Calculations with PBE in CP2K gave work function and density of states near the Fermi level for 14 films that contain carbon, as tabulated below. Structural relaxation was done separately, with PBEsol, before these runs.

```
crystal	crystal structure	film	work function (eV)	DOS within 0.2 eV of the Fermi level (states/eV per atom)
Si3C(11-20)	R3m	6.6 Å	4.751	0.323
Si3GeC(010)	Cm	5.3 Å	4.665	0.250
ZrTa2C3(10-10)	P-3m1	8.3 Å	4.587	0.336
HfTa4C5(100)	C2/m	18.3 Å	4.448	0.319
TiTa2C3(10-10)	P-3m1	10.8 Å	4.397	0.307
Hf2TiC3(010)	Cmmm	13.5 Å	4.313	0.153
Ta2VC3(100)	Immm	9.2 Å	4.231	0.475
TiNbC2(110)	P4/mmm	11.0 Å	3.829	0.344
HfTa2C3(001)	I4/mmm	13.5 Å	3.753	0.320
Ta4WC5(010)	Immm	4.4 Å	3.569	0.418
TaNbC(11-20)	–	9 Å, Ta at the surface	3.512	0.579
Ta4VC5(010)	Immm	4.4 Å	3.483	0.389
Nb5CN4(110)	I4/m	14.8 Å	3.284	0.395
Nb6C5(110)	C2/m	4.5 Å	3.261	0.712
```

- Density of states near the Fermi level is highest for Nb6C5(110) (0.712 states/eV per atom) and lowest for Hf2TiC3(010) (0.153 states/eV per atom).
- Work function and density of states near the Fermi level tend to move in opposite directions: where work function is larger, density of states near the Fermi level is usually lower.
- Compare Si3C(11-20) and Hf2TiC3(010): Si3C(11-20) has the larger work function (4.751 eV, 4.313 eV), yet its density of states near the Fermi level of 0.323 states/eV per atom is higher than that of Hf2TiC3(010), 0.153 states/eV per atom.
- The same deviation appears for Ta2VC3(100) and Ta4VC5(010). With 4.231 eV against 3.483 eV, the work function of Ta2VC3(100) is larger. Its density of states near the Fermi level, 0.475 states/eV per atom, is nevertheless higher than that of Ta4VC5(010), 0.389 states/eV per atom.